Net spin moments per atom for crystals of space group P-6m2 that contain selenium

For 9 crystals of space group P-6m2 that contain selenium we ran optB88-vdW calculations in VASP 6.6.1. The table shows the resulting net spin moments per atom. The geometries come from an earlier relaxation with PBE+D3(BJ). Unlike the other columns, the mean atomic mass is taken from the formula and not from the calculations.

| crystal | mean atomic mass (u) | net moment per atom (μB) |
|---|---|---|
| YVTe2Se2 | 92.17 | 0.000 |
| ReWSe2S2 | 98.69 | 0.046 |
| VWSe2S2 | 76.14 | 0.115 |
| VSbSe4 | 81.43 | 0.152 |
| VPSe4 | 66.30 | 0.157 |
| VAsSe4 | 73.62 | 0.161 |
| VBiSe4 | 95.97 | 0.164 |
| VGaSe2S2 | 57.12 | 0.225 |
| VFeSe2S2 | 54.81 | 0.339 |

Crystals with a higher mean atomic mass tend to have a smaller net spin moment per atom, though not in every case. Not every pair follows this. For VBiSe4 the mean atomic mass is 95.97 u and the net spin moment per atom is 0.164 μB. For VWSe2S2 they are 76.14 u and 0.115 μB. So the higher mean atomic mass here comes with the larger net spin moment per atom. VFeSe2S2 comes out on top in net spin moment per atom, at 0.339 μB, while YVTe2Se2 sits at the bottom with 0.000 μB.